## Band gaps of crystals of space group C2

Here we give the band gaps for 11 crystals of space group C2. These are calculated values, obtained with rSCAN in GPAW. The structures were not relaxed with the method used for these calculations. They come from an earlier relaxation with PBE. The mean atomic mass is not a calculated result. It follows directly from the chemical formula.

| crystal | mean atomic mass (u) | band gap (eV) |
|---|---|---|
| Si2GeO6 | 25.0 | 5.241 |
| AlGa3In2P6 | 54.3 | 1.798 |
| Li2HfMoO6 | 38.4 | 2.885 |
| GaInTeSe | 97.8 | 0.661 |
| Al2Ga2Sb3As | 79.2 | 0.697 |
| LiAlAs2O7 | 26.9 | 3.741 |
| SiGe2SnO8 | 35.0 | 3.421 |
| Al2In2SbAs2P | 73.3 | 0.958 |
| Si3GeO8 | 23.7 | 5.330 |
| In3Cu7 | 78.9 | 0.000 |
| Ga2In2SbAs2P | 84.0 | 0.213 |

Si3GeO8 has the largest band gap in the set, at 5.330 eV, while the smallest band gap belongs to In3Cu7, at 0.000 eV. On the whole, the higher the mean atomic mass, the smaller the band gap. The rule does not hold for every pair. Although GaInTeSe has the higher mean atomic mass (97.8 u, compared with 78.9 u for In3Cu7), its band gap of 0.661 eV is larger than the 0.000 eV of In3Cu7. If we split the table into crystals that contain oxygen and those that do not, the 5 in the first group have a mean band gap of 4.124 eV and the rest a mean of 0.721 eV.